The table below lists 15 sulfur-doped crystals with their distance to the site's neighbours and substitution energy, all calculated with PBEsol in GPAW 26.7.0.

```
crystal	crystal structure	defect	mean distance to neighbours (Å)	substitution energy (eV)
ZrN	rock salt	S-doped, cell of 32 atoms	2.4600	2.3
HfN	rock salt	S-doped, cell of 32 atoms	2.4367	2.9
Al4AsP3	R3m	S-doped, cell of 32 atoms	2.4409	-0.2
CsKHCl	P4mm	S-doped, cell of 32 atoms	3.1370	3.0
Zr2AlC	P6_3/mmc	S-doped, cell of 32 atoms	2.4173	-1.0
Si3N4	P31c	S-doped, cell of 28 atoms	2.1778	4.6
Nb6As5P	C2	S-doped, cell of 36 atoms	2.5572	-0.9
In3As2P	P3m1	S-doped, cell of 24 atoms	2.6530	-0.1
AlInSbAs	R3m	S-doped, cell of 28 atoms	2.5948	0.2
Li2ZnCl4	spinel	S-doped, cell of 28 atoms	2.5034	2.9
InBP2	R3m	S-doped, cell of 28 atoms	1.8989	-0.5
Al5GaAs6	Pmm2	S-doped, cell of 24 atoms	2.4529	0.1
Al2AsP	R3m	S-doped, cell of 28 atoms	2.4505	0.2
SiGe	I-4m2	S-doped, −0.8% biaxial strain in the (001) plane, cell of 30 atoms	2.4717	1.1
ZnCd3Se4	P-43m	S-doped, cell of 32 atoms	2.4868	-0.2
```

There is no clear trend between the substitution energy and the distance to the site's neighbours here. The defect energies are for neutral defects, with atoms exchanged against the pure elements.